This table holds calculated volume per atom and elastic constant C44 of 11 crystals of four elements. Method: SevenNet-l3i5, program: SevenNet.

| crystal | structure | volume per atom (Å³) | C44 (GPa) |
|---|---|---|---|
| ScGa2InSe6 | P-3m1 | 26.207 | 3.58 |
| Na4CaCS | P-6m2 | 21.594 | 7.21 |
| MnZnTeO | P3m1 | 21.074 | 12.74 |
| HgGeSnO | R3m | 24.596 | 13.48 |
| AlInBiP | P3m1 | 30.160 | 16.84 |
| Cd2HgSe2S | I-4m2 | 28.980 | 20.04 |
| NbMnGaCo | F-43m | 13.442 | 29.84 |
| LaGa3B4O12 | R32 | 10.245 | 46.86 |
| CeNi2SiGe | I4mm | 16.081 | 49.17 |
| Ba3TiSn2O9 | P-3m1 | 14.140 | 89.36 |
| Zr2Hf2TiO10 | R-3m | 10.800 | 142.47 |

Of all crystals here, AlInBiP has the largest volume per atom and LaGa3B4O12 the smallest. The elastic constant C44 and the volume per atom tend to move in opposite directions: a higher elastic constant C44 mostly comes with a smaller volume per atom. An exception: AlInBiP has a higher elastic constant C44 than Na4CaCS (16.84 GPa against 7.21 GPa), while its volume per atom is larger (30.160 Å³ against 21.594 Å³). The tendency also fails for Cd2HgSe2S and MnZnTeO. With 20.04 GPa against 12.74 GPa, Cd2HgSe2S has the higher elastic constant C44, while its volume per atom is larger: 28.980 Å³ against 21.074 Å³. 5 crystals here contain oxygen. Their volume per atom averages 16.171 Å³, against 22.744 Å³ for the others.